**Calculated outward shift of the neighbours and maximum shift of a host atom for point defects in crystals that contain arsenic**

For 9 point defects in crystals that contain arsenic I give here the outward shift of the neighbours and maximum shift of a host atom. The values come from my own calculations with PBEsol, run in Quantum ESPRESSO 7.5.

```
crystal     crystal structure                                                                 defect  mean outward shift of neighbours (Å)  max. shift of a host atom (Å)
Al6AsP5                 P-4m2                                     P-on-As antisite, cell of 48 atoms                                 -0.06                          0.060
BaZnAsF                P4/nmm                                           Zn vacancy, cell of 31 atoms                                 -0.03                          0.084
CaAuAs               P6_3/mmc                                           Au vacancy, cell of 23 atoms                                 -0.13                          0.128
AlIn3As2P2                 Pm                      Al-on-In antisite (site 3 of 3), cell of 32 atoms                                 -0.14                          0.141
Li4Zn4As3P              P-43m                                           Zn vacancy, cell of 23 atoms                                  0.02                          0.156
Al8SbAs7                   Pm                      Al-on-As antisite (site 6 of 7), cell of 32 atoms                                  0.09                          0.168
TaAs                   I4_1md                                    Ta-on-As antisite, cell of 36 atoms                                  0.07                          0.213
GaIn6As7                   Cm                             In vacancy (site 1 of 6), cell of 27 atoms                                 -0.43                          0.497
Al3As2P                  P3m1  P vacancy, +1.2% biaxial strain in the (0001) plane, cell of 23 atoms                                 -0.15                          0.527
```

The maximum shift of a host atom ranges from 0.060 Å for the P-on-As antisite in Al6AsP5 to 0.527 Å for the P vacancy in Al3As2P. Sorting the crystals by outward shift of the neighbours brings no clear order into their maximum shift of a host atom.